The table below lists density, mean nearest-neighbour distance and effective electron mass for 9 crystals of space group C2/m, all calculated with r2SCAN in the unnamed plane-wave code. Keep in mind that these calculations say nothing about whether every crystal here can actually be made. Some exist only on paper.

| crystal | density (g/cm³) | mean nearest-neighbour distance (Å) | electron mass (mₑ) |
|---|---|---|---|
| YAl4N5 | 4.5 | 2.01 | 0.6 |
| Al2GaAg3O6 | 6.6 | 1.97 | 0.5 |
| Mg4Cd3O7 | 5.9 | 2.11 | 0.3 |
| Al2Ga2SiO8 | 4.4 | 1.77 | 0.4 |
| Al2InCu3O6 | 5.7 | 1.89 | 0.6 |
| ScZn2Al2InO8 | 5.2 | 1.96 | 0.3 |
| TaZn2N3 | 9.4 | 2.12 | 0.7 |
| Na3LiH8Cl4O4 | 1.8 | 1.48 | 0.5 |
| ScIn2Cu3O6 | 5.8 | 1.91 | 0.6 |

The density of TaZn2N3 is highest in the table at 9.4 g/cm³, while that of Na3LiH8Cl4O4 is lowest at 1.8 g/cm³. Roughly speaking, mean nearest-neighbour distance follows density: a higher density mostly goes with a larger mean nearest-neighbour distance. Not every pair follows it. For ScIn2Cu3O6 the density is 5.8 g/cm³ and for YAl4N5 it is 4.5 g/cm³, but the mean nearest-neighbour distance of ScIn2Cu3O6 (1.91 Å) is smaller than that of YAl4N5 (2.01 Å).